Crystals that contain barium: transverse speed of sound, elastic constant C12 and Young's modulus

Below you'll find 17 crystals that contain barium with their transverse speed of sound, elastic constant C12 and Young's modulus. These are calculated values. The method was SevenNet-l3i5, run in SevenNet 0.13.0.

```
crystal                    transverse speed of sound (km/s)  C12 (GPa)  Young's modulus (GPa)
Ba3ZnP2O (P4/mmm)                                     1.801      22.73                     37
BaAl2 (cubic Laves)                                   2.099      33.41                     47
Ba3HfO5 (I4/mcm)                                      2.129      24.92                     74
BaSrPb2O6 (P4/mmm)                                    2.731      59.13                    144
BaLaRu2O6 (Fm-3m)                                     2.775     126.90                    152
BaSr2O3 (P-3m1)                                       2.977      46.74                    116
BaRuO3 (cubic perovskite)                             3.084     124.28                    178
BaHf2PbO6 (P4/mmm)                                    3.102      88.05                    222
Ba2RuSnO6 (Fm-3m)                                     3.175     102.78                    181
BaTaPO2 (P4/mmm)                                      3.250     116.02                    198
BaZr2PbO6 (P4/mmm)                                    3.353      83.44                    196
Ba2ZrNbO6 (Fm-3m)                                     3.423      91.38                    188
Ba2TiCrO6 (P4/mmm)                                    3.681     110.81                    206
Ba3Zr2HfO9 (P-3m1)                                    3.703      88.46                    228
Ba2TiSnO6 (Fm-3m)                                     3.794      95.79                    230
BaSr2HfTi2O9 (P-3m1)                                  3.919     101.28                    237
Ba3Zr2Nb2O12 (R-3m)                                   4.017      96.77                    229
```

The Young's modulus ranges from 37 GPa for Ba3ZnP2O to 237 GPa for BaSr2HfTi2O9. Crystals with a higher Young's modulus mostly have a higher transverse speed of sound as well. It is a tendency, not a strict rule. Against this, BaHf2PbO6 has a higher Young's modulus than Ba2ZrNbO6 (222 GPa against 188 GPa). Its transverse speed of sound, 3.102 km/s, is lower than that of Ba2ZrNbO6, 3.423 km/s. 3 crystals in the table contain titanium. Their mean Young's modulus is 224 GPa, against 156 GPa for the others. Whether every crystal here can be made is a separate question. These calculations do not answer it, and some of the crystals exist only on paper.